The following table gives the density of states near the Fermi level, formation energy and volume per atom for 16 crystals that contain gallium. These values come from PBE calculations carried out in the unnamed plane-wave code.

```
crystal	structure	DOS within 0.2 eV of the Fermi level (states/eV per atom)	formation energy (eV/atom)	volume per atom (Å³)
GaIn2BSb4	Pm	0.13	0.1657	29.837
BaSrGa4	Pmmm	0.48	-0.4938	27.959
Na2Ga	I4/mcm	0.41	-0.0485	27.831
GaHg2PtPb2	R-3m	0.38	-0.0494	26.360
BaZnGaPt	R3m	0.52	-0.6045	25.001
GaSn	Imm2	0.49	0.0652	23.899
GaIn2SbP2	I4mm	0.54	0.1212	22.876
CaZnGaPt	R3m	0.49	-0.6398	21.201
GaInP2	C2/m	0.57	0.0029	19.158
ZrGa3	I4/mmm	0.26	-0.4940	17.486
Al3Ga2	C2/m	0.41	0.0305	17.233
GaB3As4	R3m	0.05	0.0592	16.092
Li2Ga4PtRh	R-3m	0.33	-0.5821	14.440
GaCoCuAs	Pmn2_1	0.40	-0.1158	14.246
AlGaCo2Cu2As2	Pm	0.41	-0.1429	14.120
V3Mn3Ga2N2	P-4m2	0.86	-0.4720	11.616
```

No systematic trend connects the density of states near the Fermi level with the formation energy in the table.